The following table gives the calculated density, Debye temperature and minimum optical phonon frequency for each of 12 crystals of space group P2/m. All values were obtained with EAM in LAMMPS.

| crystal | density (g/cm³) | elastic Debye temperature (K) | min. optical phonon at Γ (cm⁻¹) |
|---|---|---|---|
| NiMo3 | 9.621 | 416.48 | 123.37 |
| FeCo2Ni | 8.649 | 389.67 | 112.70 |
| Co3Ni4Pt | 11.187 | 370.97 | 104.25 |
| AlAgPt2W12 | 16.946 | 359.90 | 87.80 |
| FeCo2Pd | 9.415 | 344.92 | 85.32 |
| AlW7 | 16.856 | 354.78 | 84.40 |
| FeCo2Pt | 12.912 | 285.92 | 83.29 |
| Fe7Co5Ni2 | 8.343 | 399.30 | 80.66 |
| CoPd2Pt | 14.000 | 315.56 | 76.84 |
| Fe2CoPd | 9.285 | 324.82 | 76.60 |
| CoNiPt | 14.383 | 283.25 | 55.11 |
| CoAg | 9.689 | 311.77 | 32.92 |

A higher minimum optical phonon frequency is generally accompanied by a higher Debye temperature in this table. The tendency does not hold in every case. Compare AlAgPt2W12 and Fe7Co5Ni2: the former has the higher minimum optical phonon frequency (87.80 cm⁻¹ against 80.66 cm⁻¹), but its Debye temperature is lower (359.90 K against 399.30 K). Consider the series FeCo2Ni 112.70 cm⁻¹, FeCo2Pd 85.32 cm⁻¹, FeCo2Pt 83.29 cm⁻¹. Only one element is exchanged, moving down a group, and the minimum optical phonon frequency decreases with every step.